Films with (110) faces that contain chlorine: surface energy and mean nearest-neighbour distance

PET-OMat-S calculations in UPET 0.3.1 gave the surface energy and mean nearest-neighbour distance listed here for 10 films with (110) faces that contain chlorine.

```
crystal	crystal structure	film	surface energy (J/m²)	mean nearest-neighbour distance (Å)
NaCl(110)	rock salt	8.0 Å	0.3	2.729
LiCl(110)	rock salt	14.3 Å	0.3	2.451
KCl(110)	CsCl type	10.9 Å	0.2	3.280
Cs2NaInCl6(110)	Fm-3m	11.1 Å	0.2	2.781
Cs3K2Cl5(110)	P4/mmm	5.7 Å	0.1	3.324
RbKCl2(110)	P4/mmm	13.1 Å	0.1	3.220
RbNaICl(110)	P4mm	12.9 Å	0.1	2.947
CsTlICl(110)	P4mm	3.5 Å	0.1	3.183
CsRbPtCl6(110)	F-43m	7.4 Å	0.1	2.597
CuCl(110)	zinc blende	13.1 Å	-0.1	2.243
```

At 3.324 Å, the mean nearest-neighbour distance of Cs3K2Cl5(110) is the largest in the table. At 2.243 Å, that of CuCl(110) is the smallest. There is no clear link between mean nearest-neighbour distance and surface energy here.